We calculated the mean nearest-neighbour distance, work function and layer spacing of 6 sheets that contain selenium with r2SCAN+D3(BJ), using VASP, and list them in the table.

\begin{tabular}{lrrrr}
\hline
crystal & form & mean nearest-neighbour distance (Å) & work function (eV) & layer spacing (Å) \\
\hline
TiSnSe3S & 2 layers & 2.5331 & 6.03 & 6.1242 \\
CuSe & 3 layers & 2.4099 & 5.78 & 5.4013 \\
NbSe2 & 3 layers & 2.5970 & 5.76 & 6.3219 \\
NbSbSe4 & 2 layers & 2.5880 & 5.38 & 6.1842 \\
SrSbSe2F & 2 layers & 2.5837 & 4.89 & 14.3025 \\
Bi3Se4 & 2 layers & 2.8999 & 4.62 & 12.7120 \\
\hline
\end{tabular}

The work function and the mean nearest-neighbour distance largely run against each other: a larger work function usually comes with a smaller mean nearest-neighbour distance. One exception is NbSe2, which has a larger work function than SrSbSe2F (5.76 eV against 4.89 eV) but a larger mean nearest-neighbour distance (2.5970 Å against 2.5837 Å). At 2.8999 Å, the mean nearest-neighbour distance of Bi3Se4 is the largest in the table. At the other end stands CuSe, whose mean nearest-neighbour distance of 2.4099 Å is the smallest.